The table covers 13 crystals of space group P-6m2. For each one it lists the basal-plane Drude plasma energy, c-axis product of resistivity and mean free path and mean nearest-neighbour distance, as calculated in the unnamed plane-wave code with PBEsol.

```
crystal  basal-plane Drude plasma energy (eV)  c-axis product of resistivity and mean free path (×10⁻¹⁶ Ω m²)  mean nearest-neighbour distance (Å)
Mo2AsN                                    4.4                                                           6.553                                 2.28
NbAlC2                                    2.0                                                          52.940                                 2.18
InCu2Ag                                   8.1                                                          10.311                                 2.51
TiV2CN2                                   3.9                                                          19.470                                 2.08
Al3Ni                                     6.4                                                           9.888                                 2.54
AgSn3                                     8.3                                                          12.206                                 3.04
HfGeN2                                    1.7                                                          34.594                                 2.27
IrRu5                                     8.3                                                           4.959                                 2.63
ZrTiN2                                    3.5                                                           8.081                                 2.17
VRuGe                                     4.7                                                           5.901                                 2.52
VRuN2                                     4.9                                                           6.496                                 2.05
Mo2SiC                                    3.6                                                          10.737                                 2.28
Mo2SbP                                    4.6                                                           7.726                                 2.51
```

Of all the crystals listed, AgSn3 has the largest mean nearest-neighbour distance (3.04 Å) and VRuN2 the smallest (2.05 Å). A higher basal-plane Drude plasma energy usually goes with a larger mean nearest-neighbour distance in this table. This is a tendency, and it has exceptions. VRuN2 and Mo2SiC run against this: VRuN2 has the higher basal-plane Drude plasma energy (4.9 eV against 3.6 eV), yet its mean nearest-neighbour distance is smaller (2.05 Å against 2.28 Å).